## Data set on point defects in crystals that contain aluminium: maximum shift of a host atom and outward shift of the neighbours

For 11 point defects in crystals that contain aluminium, the maximum shift of a host atom and outward shift of the neighbours were computed with MACE-MPA-0 using MACE, and the results are collected in the following table.

```
crystal,crystal structure,defect,max. shift of a host atom (Å),mean outward shift of neighbours (Å)
Li2AlAg,F-43m,"Ag-on-Al antisite, cell of 32 atoms",0.132,0.049
Ti4AlGeC2,P-6m2,"Al vacancy, cell of 31 atoms",0.052,0.001
Zn2Al5,C2/m,"Zn-on-Al antisite (next to 10 Al and 2 Zn), cell of 35 atoms",0.016,-0.007
TiAlCu6,Pmm2,"Al-on-Ti antisite, cell of 32 atoms",0.046,-0.026
Al6CoRh2Ru3,Cmmm,"Al vacancy (14-fold site), cell of 35 atoms",0.089,-0.026
Al2AsP,R-3m,"P-on-Al antisite, cell of 52 atoms",0.095,-0.076
GaAlN2,P3m1,"N vacancy (next to 4 Ga), cell of 31 atoms",0.103,-0.082
GaAlAs2,Cm,"Al vacancy (site 1 of 3), cell of 35 atoms",0.212,-0.197
AlAs,wurtzite,"Al vacancy, cell of 35 atoms",0.216,-0.205
Al2BiAs,P3m1,"Al vacancy (next to 1 As and 3 Bi), cell of 35 atoms",0.359,-0.298
AlGa2As3,Cmc2_1,"As vacancy (next to 2 Al and 2 Ga), cell of 35 atoms",0.456,-0.388
```

Of the crystals listed, the As vacancy in AlGa2As3 has the largest maximum shift of a host atom, 0.456 Å, and the Zn-on-Al antisite in Zn2Al5 has the smallest maximum shift of a host atom, 0.016 Å. The outward shifts of the neighbours roughly run against the maximum shifts of a host atom, with the smaller outward shifts of the neighbours found mostly among the crystals of larger maximum shift of a host atom. A counterexample is the Ag-on-Al antisite in Li2AlAg, whose maximum shift of a host atom (0.132 Å) is larger than that of the Al-on-Ti antisite in TiAlCu6 (0.046 Å) but whose outward shift of the neighbours (0.049 Å) is larger than the value for the Al-on-Ti antisite in TiAlCu6 (-0.026 Å).